# Overview of the calculated densities of states near the Fermi level of crystals of space group P3m1

The table reports densities of states near the Fermi level for 12 crystals of space group P3m1. These values were not measured but calculated, with LDA in CP2K 2026.2. The geometries used here had been obtained beforehand by relaxation with PBE+D3(BJ). The mean atomic mass listed in the table is obtained from the formula alone, not from the calculations.

\begin{tabular}{lrr}
\hline
crystal & mean atomic mass (u) & DOS within 0.2 eV of the Fermi level (states/eV per atom) \\
\hline
VSeS & 54.0 & 0.79 \\
VSn2Te3Se3 & 100.9 & 0.89 \\
GeSeS & 61.2 & 0.22 \\
TiSeS & 53.0 & 0.31 \\
YAlB2N4 & 24.2 & 0.39 \\
Ga2Hg2TeSe3 & 113.1 & 0.27 \\
AlInB2N4 & 27.4 & 0.32 \\
VPSe2S2 & 50.7 & 0.47 \\
Al2B2PN3 & 18.6 & 0.07 \\
ScAlB2N4 & 18.7 & 0.44 \\
Zr3Te5S & 104.9 & 0.31 \\
VInSe2S2 & 64.6 & 0.65 \\
\hline
\end{tabular}

Within this set, the density of states near the Fermi level cannot be inferred from the mean atomic mass, as no clear trend connects the two. The density of states near the Fermi level is highest for VSn2Te3Se3 (0.89 states/eV per atom) and lowest for Al2B2PN3 (0.07 states/eV per atom).

Averaged over the 4 crystals that contain vanadium, the density of states near the Fermi level is 0.70 states/eV per atom. For the other crystals, the average is 0.29 states/eV per atom. A similar mean atomic mass does not imply a similar density of states near the Fermi level, as shown by VSeS (54.0 u, 0.79 states/eV per atom) and TiSeS (53.0 u, 0.31 states/eV per atom).